Work function, band gap, surface energy and mean nearest-neighbour distance calculated for films that contain scandium

The following table gathers 15 films that contain scandium. For each of them, the work function, band gap, surface energy and mean nearest-neighbour distance were obtained by calculation with r2SCAN in VASP.

| crystal | crystal structure | film | work function (eV) | band gap (eV) | surface energy (J/m²) | mean nearest-neighbour distance (Å) |
|---|---|---|---|---|---|---|
| ScTi2N3(010) | Immm | 4.3 Å | 2.156 | 0.000 | 1.487 | 2.08 |
| Sc2AlSi2(100) | P4/mbm | 13.1 Å | 3.573 | 0.000 | 1.529 | 2.55 |
| Sc2AlIn2N5(100) | C2/m | 18.3 Å | 5.213 | 0.000 | 2.778 | 2.15 |
| Sc2CO(10-10) | R-3m | 5.6 Å | 3.811 | 0.000 | 2.887 | 2.09 |
| ScNiSb(110) | half-Heusler | 6.4 Å | 3.950 | 0.000 | 1.521 | 2.55 |
| Mg2Sc(10-10) | P6_3/mmc | 8.3 Å | 3.568 | 0.000 | 0.919 | 3.16 |
| ScAg(110) | CsCl type | 9.6 Å | 3.667 | 0.000 | 1.250 | 2.86 |
| Sc2InNi2(100) | P4/mbm | 3.5 Å | 3.152 | 0.000 | 1.527 | 2.48 |
| ScBC(11-20) | P6_3/mmc | 5.8 Å | 3.405 | 0.000 | 2.208 | 1.89 |
| ScAuSi(11-20) | P-6m2 | 6.3 Å | 4.440 | 0.000 | 1.560 | 2.59 |
| ScInAu2(110) | Heusler | 7.1 Å | 4.203 | 0.000 | 1.020 | 2.89 |
| MgScGa(110) | half-Heusler | 6.8 Å | 3.913 | 0.000 | 1.181 | 2.74 |
| ScS(110) | rock salt | 5.5 Å | 2.738 | 0.000 | 1.099 | 2.53 |
| ScCd3(0001) | P6_3/mmc | 9.6 Å | 3.974 | 0.000 | 0.883 | 3.02 |
| ScZn(110) | CsCl type | 11.7 Å | 3.938 | 0.000 | 1.446 | 2.86 |

The surface energy spans a range from 0.883 J/m² for ScCd3(0001) up to 2.887 J/m² for Sc2CO(10-10). As a broad tendency, the crystals with the larger mean nearest-neighbour distance are those with the lower surface energy, but the tendency admits exceptions.

One departure from the rule is found in ScAuSi(11-20), whose mean nearest-neighbour distance of 2.59 Å is larger than the 2.08 Å of ScTi2N3(010), while its surface energy of 1.560 J/m² is higher than the 1.487 J/m² of ScTi2N3(010). For ScTi2N3(010) the mean nearest-neighbour distance is 2.08 Å, for Sc2CO(10-10) it is 2.09 Å, hardly different. The surface energy of the two, 1.487 J/m² and 2.887 J/m², differs clearly.